The table that follows gives calculated values of formation energy, maximum atomic spin moment and volume per atom for 12 crystals that contain indium. All calculations were run in VASP with PBE.

| crystal | formation energy (eV/atom) | max. spin moment of an atom (μB) | volume per atom (Å³) |
|---|---|---|---|
| La11In5Tl4Co4 (Cmmm) | -0.384 | 0.0 | 27.5 |
| TiAlIn4As5P (Cm) | -0.249 | 0.8 | 27.3 |
| CeIn2As2 (P-3m1) | -0.380 | 1.0 | 26.9 |
| Y11In9Ni4 (Cmmm) | -0.552 | 0.0 | 23.9 |
| Y4In16Fe2Co (P4/mmm) | -0.235 | 2.0 | 23.2 |
| InFeAsS (P4/nmm) | 0.045 | 2.9 | 19.9 |
| Al5InFeAg3 (P3m1) | -0.004 | 0.0 | 17.7 |
| Al4In6Co3 (P6_3/mmc) | -0.014 | 0.0 | 17.6 |
| Mn2AlIn2 (Cmce) | 0.034 | 2.9 | 17.5 |
| MnInNiAg (P4mm) | 0.145 | 3.7 | 16.2 |
| MnIn2Ir5B2 (P4/mbm) | -0.133 | 3.6 | 13.9 |
| YIn2Ni9 (P4/mbm) | -0.220 | 0.2 | 13.6 |

The largest volume per atom in the table, 27.5 Å³, belongs to La11In5Tl4Co4, whereas YIn2Ni9 has the smallest, 13.6 Å³. The table shows a general tendency for the volume per atom to decrease with increasing formation energy, even if individual crystals depart from it.

The tendency is not without exceptions. Thus InFeAsS has a higher formation energy than YIn2Ni9 (0.045 eV/atom against -0.220 eV/atom), yet its volume per atom is larger: 19.9 Å³ compared with 13.6 Å³. Splitting the table, one finds a mean volume per atom of 15.9 Å³ among the 3 crystals that contain manganese and of 22.0 Å³ among the others.